### Electron affinity and minimum direct gap of films with (100) faces that contain oxygen

This memo reports electron affinity and minimum direct gap for 10 films with (100) faces that contain oxygen. All values come from PBE calculations in CP2K.

| crystal | crystal structure | film | electron affinity (eV) | minimum direct gap (eV) |
|---|---|---|---|---|
| SrZrO3(100) | Pnma | 8.8 Å | 2.13 | 3.59 |
| SiO2(100) | P4_12_12 | 5.0 Å | 2.23 | 6.63 |
| ZrO2(100) | P4_2/nmc | 16.3 Å | 2.40 | 3.41 |
| Mg3ZnO4(100) | – | 8 Å, Mg at the surface | 2.50 | 2.68 |
| ZrHfO4(100) | Cmmm | 6.8 Å | 3.36 | 4.03 |
| KLaTi2O6(100) | I-42m | 11.1 Å | 3.60 | 2.34 |
| TaNbO5(100) | Pmn2_1 | 3.9 Å | 3.96 | 2.88 |
| LaNbSi2O8(100) | I-4m2 | 10.4 Å | 4.69 | 2.37 |
| TiO2(100) | Pbcn | 4.5 Å | 4.85 | 3.10 |
| HfSnO4(100) | Cmmm | 10.1 Å | 6.41 | 0.89 |

The minimum direct gap and the electron affinity mostly move in opposite directions across the table. One exception is TiO2(100) compared with KLaTi2O6(100). Its minimum direct gap is larger (3.10 eV against 2.34 eV), while its electron affinity is larger (4.85 eV against 3.60 eV). The minimum direct gap ranges from 0.89 eV for HfSnO4(100) up to 6.63 eV for SiO2(100).